**Crystals of space group P-6m2 that contain tellurium: lattice parameter c, density of states near the Fermi level and density**

For 7 crystals of space group P-6m2 that contain tellurium I calculated the lattice parameter c, density of states near the Fermi level and density with vdW-DF-cx, using SIESTA, and collected the results below. No calculation is behind the mean atomic mass. It is read off the formula.

```
crystal	mean atomic mass (u)	c (Å)	DOS within 0.2 eV of the Fermi level (states/eV per atom)	density (g/cm³)
ReWTe4	146.74	13.5922	0.582	9.77
ReMoTe4	132.09	13.5902	0.613	8.79
WSnTe4	135.49	14.8102	0.425	8.15
TaMoTe2S2	99.37	13.4263	0.770	7.66
HfMoTe2S2	98.96	13.8223	0.545	7.50
ZrMoTe2S2	84.42	13.8825	0.582	6.33
TiMoTe2S2	77.19	13.3900	0.826	5.98
```

There is a rough inverse trend. A higher density of states near the Fermi level usually comes with a smaller lattice parameter c. This does not hold for ZrMoTe2S2 and HfMoTe2S2, though: the density of states near the Fermi level of ZrMoTe2S2 is higher (0.582 states/eV per atom compared with 0.545 states/eV per atom), yet its lattice parameter c is larger than that of HfMoTe2S2 (13.8825 Å compared with 13.8223 Å). The lattice parameter c runs from 13.3900 Å for TiMoTe2S2 up to 14.8102 Å for WSnTe4.

Not all of these crystals are necessarily makeable, and these calculations can't settle that. Some exist only on paper.